Listed are 10 niobium-doped crystals and their distance to the site's neighbours and change in volume per atom. The calculations used PET-OMat-S+D3(BJ) and were carried out in UPET 0.3.1.

```
crystal     crystal structure                      defect  mean distance to neighbours (Å)  change in volume (%)
Si3N4                  P6_3/m  Nb-doped, cell of 42 atoms                            1.953                  2.37
LiTa2AgO6                  R3  Nb-doped, cell of 40 atoms                            2.022                  0.15
SnSiO4                   Cmmm  Nb-doped, cell of 24 atoms                            2.035                 -0.07
MgCdSn2O6                  R3  Nb-doped, cell of 40 atoms                            2.043                 -0.27
Sn2SeS3                    Cm  Nb-doped, cell of 24 atoms                            2.503                 -1.23
WSeS                   P6_3mc  Nb-doped, cell of 24 atoms                            2.510                  0.59
Mo2Se3S                  P3m1  Nb-doped, cell of 24 atoms                            2.562                  0.61
ZrHf2Se5S                P3m1  Nb-doped, cell of 63 atoms                            2.626                 -0.82
Hf2AgIrSn2                R3m  Nb-doped, cell of 24 atoms                            2.733                 -0.60
WTeSe                   P-6m2  Nb-doped, cell of 24 atoms                            2.746                  0.43
```

At one end of the change in volume per atom column stands Nb-doped Si3N4 with 2.37 %. At the other end stands Nb-doped Sn2SeS3 with -1.23 %. The change in volume per atom and the distance to the site's neighbours show no clear relation in this table. Of the crystals listed, 4 contain tin. Their mean change in volume per atom is -0.54 %, while the remaining crystals average 0.56 %.